### Substitution energy and maximum gap near the Fermi level of point defects in crystals that contain zinc

Calculated substitution energy and maximum gap near the Fermi level for 9 point defects in crystals that contain zinc follow. Method: PBE, program: Quantum ESPRESSO.

```
crystal        crystal structure                      defect  substitution energy (eV)  max. gap near the Fermi level (eV)
Zn2Cd2SeS3                  P3m1   N-doped, cell of 32 atoms                      3.44                                0.76
MgZnO2                        Pm  Li-doped, cell of 24 atoms                      0.04                                2.65
MgZnCd2Te4                   I-4  Au-doped, cell of 32 atoms                      1.51                                0.88
Mg2Zn3O5                     R3m  Cl-doped, cell of 30 atoms                      2.46                                1.19
MgZn3O4                    I-42m  Al-doped, cell of 32 atoms                     -2.62                                1.30
Ba3Zn3P2TeO14               P321  Ge-doped, cell of 46 atoms                      4.79                                2.95
ZnCdTe2                      R3m  Sb-doped, cell of 28 atoms                      1.56                                0.46
Zn2CdS3                       R3   P-doped, cell of 24 atoms                      2.30                                1.40
ZnCd3Te4                   P-43m  Cl-doped, cell of 32 atoms                      0.24                                0.63
```

Ge-doped Ba3Zn3P2TeO14 has the largest maximum gap near the Fermi level, 2.95 eV. Sb-doped ZnCdTe2 has the smallest, 0.46 eV. In this set, maximum gap near the Fermi level does not follow substitution energy in any clear way.